### Minimum direct gaps in crystals that contain cadmium

The minimum direct gaps of 19 crystals that contain cadmium follow. They were calculated with GPAW, using GLLB-SC. Structures: relaxed first with LDA, a separate method. The mean atomic mass is not a calculated result. It follows from the formula.

| crystal | mean atomic mass (u) | minimum direct gap (eV) |
|---|---|---|
| CdF2 (fluorite) | 50.1 | 6.75 |
| Be3CdSe3S (R3m) | 51.1 | 4.25 |
| Mg3CdSe3S (R3m) | 56.8 | 4.06 |
| MgCdS2 (P3m1) | 50.2 | 3.79 |
| CdSnO3 (R-3) | 55.8 | 3.16 |
| K4CdP2 (R-3m) | 47.2 | 3.15 |
| CdPbS2 (R3m) | 95.9 | 3.00 |
| MgCdSe2 (P3m1) | 73.7 | 2.79 |
| ZnCd3S4 (Cm) | 66.4 | 2.60 |
| MgCdTe2 (P3m1) | 98.0 | 2.50 |
| Zn3CdSe3S (R3m) | 72.2 | 2.38 |
| Zn5CdSe3S3 (Cm) | 64.4 | 2.32 |
| Mg5CdTe6 (C2) | 83.3 | 2.13 |
| BaCdPF (P4/nmm) | 74.9 | 1.97 |
| Zn2CdTe3 (P3m1) | 104.3 | 1.73 |
| ZnCd2Te2S (Imm2) | 96.2 | 1.50 |
| MgCd2HgTe4 (Pm) | 120.0 | 1.30 |
| Cd5HgTe6 (P3m1) | 127.4 | 1.00 |
| Cd2TeSe (P3m1) | 107.8 | 0.96 |

The mean atomic mass and the minimum direct gap tend to move in opposite directions. A higher mean atomic mass usually comes with a smaller minimum direct gap. Compare CdPbS2 and Zn5CdSe3S3. The mean atomic mass of CdPbS2 is higher: 95.9 u against 64.4 u. But its minimum direct gap is larger: 3.00 eV against 2.32 eV. Likewise, the mean atomic mass of MgCdTe2, 98.0 u, is higher than that of BaCdPF, 74.9 u. The minimum direct gap of MgCdTe2 is larger, however: 2.50 eV compared with 1.97 eV.